Change in volume per atom and distance to the site's neighbours of point defects in crystals that contain cadmium

Calculations with r2SCAN in GPAW 26.7.0 gave change in volume per atom and distance to the site's neighbours for 15 point defects in crystals that contain cadmium, as tabulated below.

```
crystal     crystal structure                      defect  change in volume (%)  mean distance to neighbours (Å)
CaCd2C3N6                C2/m                     16.7% O                   8.6                           1.2113
CdCu2SnO4                C2/m                      25% Zn                   2.3                           1.8871
MgZn2Cd3O6               P3m1  In-doped, cell of 36 atoms                   1.8                           2.1013
ZnCdO2                   P3m1                    16.7% In                   0.2                           2.1311
Zn3CdSe2S2               P3m1                       25% P                  -1.8                           2.4292
ZnCdHgS3                 P3m1                      25% Ag                  -0.9                           2.4622
CdO                 rock salt   P-doped, cell of 32 atoms                   3.5                           2.5199
Cd3Te2Se                 P31m                    8.33% As                  -1.4                           2.5931
CdCu2SnS4               I-42m  Bi-doped, cell of 32 atoms                   1.6                           2.6368
ZnCdHgTe3                P3m1  Ga-doped, cell of 24 atoms                  -0.1                           2.7440
CdHgTeSe                 Pmm2                      25% Sb                  -0.6                           2.7498
CdSe                 wurtzite                    5.56% Sb                   1.0                           2.7515
Cd2TeSe                   R3m  Hg-doped, cell of 28 atoms                   0.2                           2.7764
RbCdF3       cubic perovskite  Ba-doped, cell of 40 atoms                   1.5                           2.9324
Mg2ZnCdTe4                 Cm                      25% In                   2.3                           2.9471
```

Values of distance to the site's neighbours range from 1.2113 Å for CaCd2C3N6 with 16.7% O to 2.9471 Å for Mg2ZnCdTe4 with 25% In. No clear link between distance to the site's neighbours and change in volume per atom appears in these data. Of the crystals, 5 contain tellurium. Their distance to the site's neighbours averages 2.7621 Å, against 2.3063 Å for the remainder.